# Table of crystals of four elements with mean nearest-neighbour distance and density

The mean nearest-neighbour distance and density of 14 crystals of four elements are given below. Each value is a calculated result. The calculations used PET-OMAD-S in UPET 0.3.1.

```
crystal             mean nearest-neighbour distance (Å)  density (g/cm³)
Na2SnPbI6 (P4/mmm)                                 3.31             4.04
SrPb3Se2S2 (R-3m)                                  3.00             7.04
CaGaAgSb2 (P3m1)                                   2.79             5.87
CdSnTeSe (P3m1)                                    2.77             5.52
KMg4As2P (P4/mmm)                                  2.75             2.73
MgCd7Te5Se3 (Cm)                                   2.70             5.53
HfTi2TaSi4 (Pm)                                    2.50             7.79
CuPd2AsP (Pmm2)                                    2.36             7.45
Zr2Hf2CN3 (I4/mmm)                                 2.26            10.45
Ti3Mo3C2N4 (P-3m1)                                 2.15             7.13
HfTiRuN3 (P3m1)                                    2.14            10.18
Sc2AlGaN4 (P4/mmm)                                 2.14             4.95
ZrSi5Ge3C3 (P3m1)                                  2.06             4.17
ZnH4SN2 (P2_1)                                     1.33             2.71
```

There is no clear trend of the mean nearest-neighbour distance with the density in this table. Of all crystals here, Na2SnPbI6 has the largest mean nearest-neighbour distance. Its value is 3.31 Å. The smallest mean nearest-neighbour distance is that of ZnH4SN2, at 1.33 Å.